**Density, lattice parameter a and band gap across crystals of space group P-3m1 that contain nitrogen**

These are calculated values, not measured ones: density, lattice parameter a and band gap for 6 crystals of space group P-3m1 that contain nitrogen, computed with WC using GPAW. The mean atomic mass follows from the formula alone and was not computed.

| crystal | density (g/cm³) | mean atomic mass (u) | a (Å) | band gap (eV) |
|---|---|---|---|---|
| YIn2N3 | 7.62 | 60 | 3.3663 | 0.946 |
| YSc2N3 | 5.03 | 37 | 3.2527 | 0.000 |
| Hf4Al2CN | 10.34 | 99 | 3.2181 | 0.000 |
| YGa2N3 | 6.75 | 45 | 3.1864 | 1.113 |
| YAl2N3 | 4.97 | 31 | 3.0849 | 0.587 |
| Ti4Al2CN | 4.23 | 34 | 3.0114 | 0.000 |

There is a tendency for the density to be higher where the lattice parameter a is larger. An exception to this is YIn2N3 compared with Hf4Al2CN. Its lattice parameter a is larger (3.3663 Å against 3.2181 Å), and still its density (7.62 g/cm³) is lower than that of Hf4Al2CN (10.34 g/cm³).